This brief covers 6 crystals of two elements. For each, it gives effective electron mass and band gap. The values come from PBEsol+D3(BJ) calculations run in GPAW with local orbitals. These calculations start from structures relaxed with HSE06.

| crystal | structure | electron mass (mₑ) | band gap (eV) |
|---|---|---|---|
| GeS2 | P4_12_12 | 0.68 | 1.742 |
| GeSe2 | P4_12_12 | 0.61 | 1.060 |
| GeTe2 | P4_12_12 | 0.55 | 0.438 |
| SnS2 | I-42d | 0.42 | 2.081 |
| SnSe2 | I-42d | 0.30 | 1.504 |
| ZnO | rock salt | 0.18 | 0.808 |

Knowing the effective electron mass of a crystal here says little about its band gap. SnS2 has the largest band gap in the table: 2.081 eV. GeTe2 has the smallest: 0.438 eV. Take GeS2 1.742 eV, GeSe2 1.060 eV, GeTe2 0.438 eV. Only one element differs, each a row further down the same group. The band gap drops at every step.